Calculated mean nearest-neighbour distance, band gap, formation energy and density for crystals that contain silicon

This table contains calculated values of mean nearest-neighbour distance, band gap, formation energy and density for 13 crystals that contain silicon. The calculations used r2SCAN and were carried out in the unnamed code.

```
crystal	structure	mean nearest-neighbour distance (Å)	band gap (eV)	formation energy (eV/atom)	density (g/cm³)
HfSi3O8	Immm	1.803	4.3	-2.919	5.994
Lu3Si5N9O	Pbcm	1.804	3.2	-1.747	6.443
SiGe5N8	Pm	1.803	3.1	-0.340	4.980
Si5GeC6	P3m1	1.891	2.1	-0.235	3.726
Si13C	R3	2.195	0.9	0.053	2.436
SiGe7	Pmn2_1	2.427	0.3	0.025	4.970
Si3P4	P6_3/m	2.231	0.2	0.050	2.297
WSiN2	P3m1	1.816	0.0	-0.681	9.592
VW2SiGe5	Cm	2.620	0.0	-0.008	10.258
WSiGe	Cm	2.615	0.0	-0.070	11.071
W3Si4	I4/mmm	2.576	0.0	-0.271	11.460
HfTiSiGe	Pmma	2.679	0.0	-0.443	8.090
VSi	Amm2	2.510	0.0	-0.342	5.078
```

The 4 crystals that contain tungsten have a mean band gap of 0.0 eV. The others have a mean of 1.6 eV. A larger band gap is mostly accompanied by a smaller mean nearest-neighbour distance. Compare SiGe7 (band gap 0.3 eV, mean nearest-neighbour distance 2.427 Å) with WSiN2 (band gap 0.0 eV, mean nearest-neighbour distance 1.816 Å). Here the crystal with the larger band gap has the larger mean nearest-neighbour distance.